The table below holds 8 crystals of space group Pnma. Its columns give the net spin moments per atom. The values come from calculations with LDA (VWN) in FLEUR. The geometries come from an earlier relaxation with PBEsol. The column for mean atomic mass comes from the chemical formula alone.

| crystal | mean atomic mass (u) | net moment per atom (μB) |
|---|---|---|
| MnIrSi | 91.7 | 1.1 |
| Co2Ge | 63.5 | 0.2 |
| NbMnP | 59.6 | 0.3 |
| MnCoP | 48.3 | 0.9 |
| MnCoSi | 47.3 | 1.0 |
| FeP | 43.4 | 0.0 |
| FeB | 33.3 | 0.5 |
| MnB | 32.9 | 0.8 |

In this table, knowing the net spin moment per atom of a crystal tells us little about its mean atomic mass. Split the table into two groups. The 5 crystals that contain manganese average 0.8 μB in net spin moment per atom. The rest average 0.2 μB. The range of the net spin moment per atom runs from 0.0 μB for FeP to 1.1 μB for MnIrSi.